### Data set on films that contain zinc, with electron affinity, ionisation energy and band gap

Listed are 10 films that contain zinc with their electron affinity, ionisation energy and band gap, as calculated in VASP 6.6.1 with LDA. Relaxation of the structures had been done with PBE, ahead of the calculations listed here.

```
crystal           crystal structure    film  electron affinity (eV)  ionisation energy (eV)  band gap (eV)
ZnCd2SeS2(11-20)               P3m1   8.3 Å                   4.615                   6.148           1.53
ZnSnO3(0001)                    R-3   9.5 Å                   5.397                   7.279           1.88
ZnSe2(110)                     Pa-3   4.5 Å                   4.591                   5.533           0.94
Zn2CdSe2S(010)                   Cm   8.1 Å                   4.412                   6.028           1.62
ZnO(10-10)                 wurtzite   8.5 Å                   5.236                   6.235           1.00
MgZnSe2(10-10)               P6_3mc   3.6 Å                   3.907                   6.202           2.30
ZnHgSe2(11-20)                 P3m1   6.3 Å                   4.630                   5.982           1.35
ZnCdTeSe(11-20)                 R3m  19.7 Å                   4.765                   5.606           0.84
MgZnO2(11-20)                  P3m1   6.6 Å                   4.013                   6.162           2.15
ZnSiN2(11-20)                  P3m1   6.2 Å                   4.473                   5.739           1.27
```

Where the band gap was larger, the ionisation energy was mostly higher too. Against this tendency, Zn2CdSe2S(010) had a larger band gap than ZnO(10-10) (1.62 eV and 1.00 eV) but a lower ionisation energy (6.028 eV and 6.235 eV). The highest ionisation energy was found for ZnSnO3(0001), at 7.279 eV. The lowest ionisation energy was that of ZnSe2(110), at 5.533 eV.